A table of crystals that contain tantalum with their Poisson's ratio, Young's modulus, bulk modulus and density

In this exercise we look at 12 crystals that contain tantalum. For each one, the Poisson's ratio, Young's modulus, bulk modulus and density were calculated with PET-OMAD-S, using UPET 0.3.1.

| crystal | structure | Poisson's ratio | Young's modulus (GPa) | bulk modulus (GPa) | density (g/cm³) |
|---|---|---|---|---|---|
| TiTaSi2Ge2 | C2 | 0.2109 | 259 | 148.83 | 8.02 |
| TaNbN2 | Imm2 | 0.2372 | 485 | 307.90 | 11.76 |
| Ta2NbN3 | R32 | 0.2372 | 488 | 309.23 | 12.91 |
| Ta5SbAs3 | Cm | 0.2618 | 173 | 120.94 | 12.37 |
| Ta6AlGeC4 | P-6m2 | 0.2794 | 285 | 215.38 | 13.14 |
| Ta2Pd5Ir5 | P2/c | 0.2829 | 333 | 255.65 | 17.50 |
| Ti6Ta5NbAl12 | I4/mmm | 0.2858 | 167 | 129.94 | 6.93 |
| Ta6AlPt | Pm-3 | 0.3059 | 227 | 194.68 | 16.04 |
| Ta6GaPt | Pm-3 | 0.3138 | 222 | 198.87 | 16.65 |
| Ta6SnSb | Pm-3 | 0.3142 | 204 | 183.62 | 15.25 |
| Ti2TaVMo2 | Pmma | 0.3628 | 141 | 171.15 | 9.01 |
| TaW | CsCl type | 0.3828 | 163 | 232.34 | 18.33 |

Comparing the columns, crystals with a higher Poisson's ratio mostly have a lower Young's modulus. A departure from this is found for Ta6AlPt and Ta5SbAs3. Although the Poisson's ratio of Ta6AlPt is higher (0.3059 versus 0.2618), its Young's modulus is higher (227 GPa versus 173 GPa). The highest Poisson's ratio in the table belongs to TaW (0.3828). The lowest belongs to TiTaSi2Ge2 (0.2109).